**The defect formation energy and maximum shift of a host atom of point defects in crystals that contain germanium**

This table gives the defect formation energy and maximum shift of a host atom for 8 point defects in crystals that contain germanium. The values come from calculations with PET-MAD-S 1.6, done in UPET.

| crystal | crystal structure | defect | defect formation energy (eV) | max. shift of a host atom (Å) |
|---|---|---|---|---|
| Si14GeSn | P-42m | Ge-on-Si antisite (site 3 of 5), cell of 32 atoms | 0.0 | 0.0 |
| Si5Ge3 | Amm2 | Ge vacancy (site 1 of 2), cell of 31 atoms | 3.8 | 0.4 |
| Si3Ge3Sn2 | Cm | Ge vacancy (next to 2 Ge and 2 Si), cell of 31 atoms | 2.0 | 2.2 |
| SiGeSn2 | P3m1 | H interstitial, −0.75% biaxial strain in the (0001) plane, cell of 37 atoms | 0.9 | 0.5 |
| Ge | R-3 | H interstitial, +1% biaxial strain in the (0001) plane, cell of 33 atoms | 0.4 | 0.5 |
| SiGeO4 | C222_1 | Ge-on-Si antisite, cell of 24 atoms | 3.8 | 0.1 |
| Si3Ge3N8 | R-3m | Ge-on-Si antisite (4-fold site), cell of 28 atoms | 2.2 | 0.1 |
| Ge3Sn | P3m1 | Sn-on-Ge antisite (site 5 of 6), cell of 32 atoms | -0.3 | 0.1 |

The 4 crystals that contain tin have a mean defect formation energy of 0.7 eV. For the others, the mean is 2.5 eV. Knowing the maximum shift of a host atom of a crystal here says little about its defect formation energy. The defect energies assume exchange of atoms with the pure elements. The defects are neutral.